A look at lattice parameter b and mean nearest-neighbour distance across crystals of space group Pm that contain tellurium

We calculated lattice parameter b and mean nearest-neighbour distance for 10 crystals of space group Pm that contain tellurium with PBE+D3(BJ), using VASP, and put the results in the table below. The mean atomic mass follows directly from the chemical formula, so no calculation was needed for it.

```
crystal         b (Å)  mean nearest-neighbour distance (Å)  mean atomic mass (u)
InBi2SbTe6      4.338                                 3.03                142.01
Bi3Sb4AsTe6Se6  4.160                                 2.92                121.42
ScSb3Te4Se2     4.132                                 2.87                107.86
Bi2Sb2TeSe2S3   4.054                                 2.80                104.32
Hf2Sn2TeSe4S3   3.695                                 2.62                 94.51
WMo2SnTe8       3.515                                 2.77                126.27
W3MoTe7Se       3.459                                 2.72                134.97
W2Te3Se         3.429                                 2.67                138.24
NbW3Te5Se3      3.403                                 2.64                126.61
WMo3TeS7        3.193                                 2.43                 68.64
```

- Roughly speaking, crystals with a larger lattice parameter b tend to have a larger mean nearest-neighbour distance too.
- Hf2Sn2TeSe4S3 and W3MoTe7Se don't follow the trend. The lattice parameter b of Hf2Sn2TeSe4S3 is 3.695 Å, that of W3MoTe7Se 3.459 Å, yet Hf2Sn2TeSe4S3 has the smaller mean nearest-neighbour distance: 2.62 Å against 2.72 Å.
- The largest lattice parameter b in the table belongs to InBi2SbTe6, at 4.338 Å, and the smallest to WMo3TeS7, at 3.193 Å.
- If you split off the 4 crystals that contain antimony, their average lattice parameter b is 4.171 Å, compared with 3.449 Å for the others.